This section reports calculated transverse speed of sound, Young's modulus and Poisson's ratio for 16 crystals of three elements. All values come from MACE-MPA-0 calculations carried out in MACE 0.3.16.

| crystal | transverse speed of sound (km/s) | Young's modulus (GPa) | Poisson's ratio |
|---|---|---|---|
| Hf4TiC5 (Immm) | 4.2 | 474.5 | 0.207 |
| Sc4AlN5 (I4/m) | 6.0 | 365.6 | 0.215 |
| ScGaN2 (P4/mmm) | 4.5 | 279.4 | 0.258 |
| LuSc3S4 (Pm-3m) | 3.4 | 143.0 | 0.268 |
| AlBP2 (P-4m2) | 4.0 | 106.8 | 0.277 |
| Co3Cu2Ru (P3m1) | 2.9 | 207.7 | 0.314 |
| MgSi2O4 (Imma) | 3.6 | 108.0 | 0.317 |
| Ga2In5As7 (R3m) | 2.0 | 57.8 | 0.317 |
| CdTeO4 (Pmn2_1) | 1.7 | 43.4 | 0.323 |
| TiMoN2 (Pmm2) | 4.5 | 391.9 | 0.327 |
| ThAl2Pt (Cmcm) | 2.0 | 107.5 | 0.338 |
| MgTiPd2 (P4/mmm) | 1.9 | 73.1 | 0.356 |
| MgRuO3 (Pnma) | 3.2 | 155.4 | 0.356 |
| Zn5CoO6 (Cm) | 2.7 | 108.2 | 0.362 |
| MgGeSe3 (R-3) | 1.6 | 35.7 | 0.383 |
| CuAgO (Cmme) | 0.8 | 11.7 | 0.472 |

Crystals with a higher Young's modulus tend, on the whole, to have a higher transverse speed of sound as well. An exception is Co3Cu2Ru compared with AlBP2: although the Young's modulus of Co3Cu2Ru is higher (207.7 GPa against 106.8 GPa), its transverse speed of sound is lower (2.9 km/s against 4.0 km/s). Averaged over the 3 crystals that contain nitrogen, the transverse speed of sound is 5.0 km/s. For the remaining crystals the average is 2.6 km/s. Of the crystals listed, Sc4AlN5 has the highest transverse speed of sound, at 6.0 km/s, and CuAgO the lowest transverse speed of sound, at 0.8 km/s.